The table below lists 12 crystals with the antifluorite structure with their elastic constant C12 and lattice parameter a. All values were calculated with PBE in VASP 6.6.1.

```
crystal  C12 (GPa)   a (Å)
V2Ni        143.52  5.5862
Cu2S         88.94  5.5807
Al2Au        87.38  6.0583
Cd2Pt        71.09  6.4629
Ga2Au        62.61  6.2041
Mg2Pt        49.38  6.2786
In2Au        42.06  6.6909
Hg2Sn        30.53  7.0948
Be2C         17.66  4.3312
Na2Se        13.99  6.8374
K2Se          9.27  7.7521
Rb2S          8.95  7.8351
```

In most cases, the crystal with the larger lattice parameter a has the lower elastic constant C12. Cd2Pt and Be2C go against this tendency. With a lattice parameter a of 6.4629 Å, Cd2Pt is above Be2C (4.3312 Å), while the elastic constant C12 of Cd2Pt, 71.09 GPa, is higher than that of Be2C, 17.66 GPa. The elastic constant C12 decreases step by step through the series Al2Au 87.38 GPa, Ga2Au 62.61 GPa, In2Au 42.06 GPa.